## Density, shear modulus and volume per atom of crystals that contain tellurium

The density, shear modulus and volume per atom of 15 crystals that contain tellurium are tabulated below. I obtained them from calculations with PET-MAD-S 1.6+D3(BJ), carried out in UPET 0.3.1.

| crystal | density (g/cm³) | shear modulus (GPa) | volume per atom (Å³) |
|---|---|---|---|
| W4TeS7 (Cm) | 7.9 | 34.50 | 19.061 |
| BiSbTe2Se (Cm) | 6.9 | 16.69 | 31.844 |
| Bi2Sb2Te3Se3 (C2/m) | 6.9 | 17.99 | 30.811 |
| Cd3Hg2Te5 (R3m) | 6.6 | 9.99 | 34.651 |
| Mo2TeSe2S (P2_1/m) | 6.6 | 25.28 | 21.439 |
| Bi2Sb2Te3S3 (Cm) | 6.4 | 17.01 | 29.547 |
| AsPTe3 (C2/m) | 6.0 | 19.38 | 26.884 |
| ZnCd3Te3S (R3m) | 5.6 | 14.56 | 30.239 |
| Ga3CuAsPTe2 (I2_12_12_1) | 5.5 | 34.27 | 23.899 |
| Ga4Te3Se (P-3m1) | 5.3 | 17.54 | 28.743 |
| Mg2Ag4Ge2Te5S3 (P1) | 5.2 | 12.34 | 27.188 |
| BeTe (wurtzite) | 5.1 | 37.16 | 22.274 |
| Mg4HgTe5 (Imm2) | 4.6 | 12.10 | 33.422 |
| Al4TeSe2S (R3m) | 3.5 | 17.79 | 25.436 |
| Mg2TeS (P3m1) | 3.2 | 18.08 | 27.248 |

Sorting the table by shear modulus puts most crystals in roughly the reverse order by volume per atom, so a higher shear modulus usually means a smaller volume per atom. One exception is Bi2Sb2Te3Se3: its shear modulus is higher than that of Mg2Ag4Ge2Te5S3 (17.99 GPa against 12.34 GPa), yet its volume per atom is larger (30.811 Å³ against 27.188 Å³). No crystal in the table exceeds BeTe in shear modulus (37.16 GPa), and none falls below Cd3Hg2Te5 (9.99 GPa). Crystals that contain magnesium (3 of them) average 14.17 GPa in shear modulus, while the remaining ones average 21.85 GPa.